Below are 11 crystals that contain zirconium. Their minimum direct gap, effective hole mass and effective electron mass come from PBEsol calculations run in VASP.

| crystal | minimum direct gap (eV) | hole mass (mₑ) | electron mass (mₑ) |
|---|---|---|---|
| ZrGeO4 (Cmmm) | 1.345 | 1.7 | 0.4 |
| Zr2HfSiO8 (Pmm2) | 1.761 | 1.3 | 0.4 |
| ZrHfPb3O7 (I4mm) | 1.839 | 0.6 | 0.4 |
| ZrHfGe2O6 (P4mm) | 1.862 | 0.7 | 0.6 |
| BaZrSn2O7 (Imma) | 2.323 | 1.0 | 0.3 |
| SrZrAl2O6 (I-42m) | 2.818 | 1.0 | 1.2 |
| CaZr2PbO6 (Cmmm) | 2.957 | 0.5 | 0.6 |
| BaZr2PbO6 (Pm) | 3.467 | 0.7 | 0.7 |
| Zr2HfSnO8 (I-4) | 3.765 | 1.5 | 0.9 |
| SrZrO3 (R3m) | 3.803 | 1.3 | 0.7 |
| ZrSiO4 (I4_1/amd) | 4.954 | 2.3 | 3.1 |

The largest effective electron mass in the set belongs to ZrSiO4 at 3.1 mₑ, the smallest to BaZrSn2O7 at 0.3 mₑ. On the whole, the minimum direct gap rises with the effective electron mass: where the effective electron mass is larger, the minimum direct gap tends to be larger too. Compare SrZrAl2O6 and SrZrO3: the effective electron mass is 1.2 mₑ for SrZrAl2O6 and 0.7 mₑ for SrZrO3, while the minimum direct gap is 2.818 eV and 3.803 eV. So here the larger effective electron mass goes with the smaller minimum direct gap.